The maximum zone-centre phonon frequency without LO shift, elastic constant C12 and mean nearest-neighbour distance reported here for 9 crystals that contain silicon are calculated values. I obtained them with PET-OMat-S, as implemented in UPET, and list them in the table.

```
crystal      structure  max. phonon at Γ, no LO shift (cm⁻¹)  C12 (GPa)  mean nearest-neighbour distance (Å)
VMoSi2C4          P3m1                                   796     119.80                                1.917
Si3Ge5Sn3C        P3m1                                   520      35.11                                2.399
CoPt2Mo3Si3       P3m1                                   340     164.36                                2.464
TiRuSi4           R-3m                                   379     108.38                                2.475
LaZnNi2Si         I4mm                                   349      54.03                                2.490
PdPtSiGe          P4mm                                   309     133.25                                2.490
TaNiSi2         I4/mmm                                   298     197.07                                2.594
Ir2SiGe         P4/mmm                                   406     103.44                                2.597
Sc2V2SiGe         P4mm                                   336     129.83                                2.634
```

The elastic constant C12 ranges from 35.11 GPa for Si3Ge5Sn3C to 197.07 GPa for TaNiSi2. I observe a general tendency for the maximum zone-centre phonon frequency without LO shift to be lower in crystals whose elastic constant C12 is higher, with some exceptions. This does not hold for VMoSi2C4 and LaZnNi2Si. Although VMoSi2C4 has the higher elastic constant C12 (119.80 GPa against 54.03 GPa), its maximum zone-centre phonon frequency without LO shift (796 cm⁻¹) is higher than that of LaZnNi2Si (349 cm⁻¹).